For 6 crystals that contain aluminium, the density of states near the Fermi level and Fermi velocity were calculated with PBE using Elk, and the results are given in the following table. The structures used here had previously been relaxed with PBEsol. The mean atomic mass was determined from the chemical formula and not from the calculations.

| crystal | structure | DOS within 0.2 eV of the Fermi level (states/eV per atom) | mean atomic mass (u) | mean Fermi velocity (×10⁵ m/s) |
|---|---|---|---|---|
| AlGaCo | half-Heusler | 0.65 | 51.9 | 5.621 |
| TiAlPt2 | P4mm | 0.52 | 116.3 | 3.103 |
| LiAl2Rh | Heusler | 0.37 | 41.0 | 8.142 |
| Al2Ru | P4/mmm | 0.36 | 51.7 | 8.190 |
| Li2AlAg | F-43m | 0.32 | 37.2 | 10.014 |
| AlCu3 | Pmmm | 0.28 | 54.4 | 10.140 |

The table showed a tendency for the Fermi velocity to be lower in crystals where the density of states near the Fermi level was higher. Compared with TiAlPt2, AlGaCo had a higher density of states near the Fermi level, 0.65 states/eV per atom against 0.52 states/eV per atom, and yet a higher Fermi velocity, 5.621 ×10⁵ m/s against 3.103 ×10⁵ m/s, contrary to the tendency. No crystal in the table exceeded AlCu3 in Fermi velocity (10.140 ×10⁵ m/s), and none fell below TiAlPt2 (3.103 ×10⁵ m/s).